We report the density and band gap of 11 crystals that contain phosphorus, calculated at the r2SCAN+D3(BJ)-ATM level with the unnamed plane-wave code. Mean atomic masses are taken from the chemical formulas rather than from the calculations.

| crystal | structure | mean atomic mass (u) | density (g/cm³) | band gap (eV) |
|---|---|---|---|---|
| Ga2CuPSe2 | I-4m2 | 65.3 | 5.2 | 0.615 |
| Nb2AsP | Pc | 72.9 | 7.3 | 0.000 |
| Sr2ZnAsP | Cmc2_1 | 69.3 | 4.5 | 0.948 |
| GaP | zinc blende | 50.3 | 4.2 | 1.830 |
| K4CdP2 | R-3m | 47.2 | 2.2 | 1.211 |
| CdSiP2 | I-42d | 50.6 | 4.0 | 1.576 |
| BaNaP | P-62m | 63.8 | 3.8 | 1.236 |
| GaIn3Sb2AsP | Pm | 95.4 | 5.5 | 0.196 |
| GaInSbP | R3m | 84.3 | 5.2 | 0.000 |
| AlGaInP3 | P3m1 | 50.7 | 3.8 | 1.556 |
| AlInAsP | Pmm2 | 61.9 | 4.3 | 1.486 |

The density ranges from 2.2 g/cm³ for K4CdP2 to 7.3 g/cm³ for Nb2AsP. The mean atomic mass and the density broadly rise together: where the mean atomic mass is higher, the density is mostly higher. The trend does not hold for BaNaP and GaP. Although BaNaP has the higher mean atomic mass (63.8 u versus 50.3 u), its density of 3.8 g/cm³ is lower than the 4.2 g/cm³ of GaP. Comparing BaNaP and GaP, the heavier atoms of BaNaP are more than offset by the room they occupy: the volume per atom is 27.974 Å³ against 20.040 Å³. This is why BaNaP is less dense. For the 4 crystals that contain arsenic, the density averages 5.4 g/cm³. The other crystals average 4.1 g/cm³.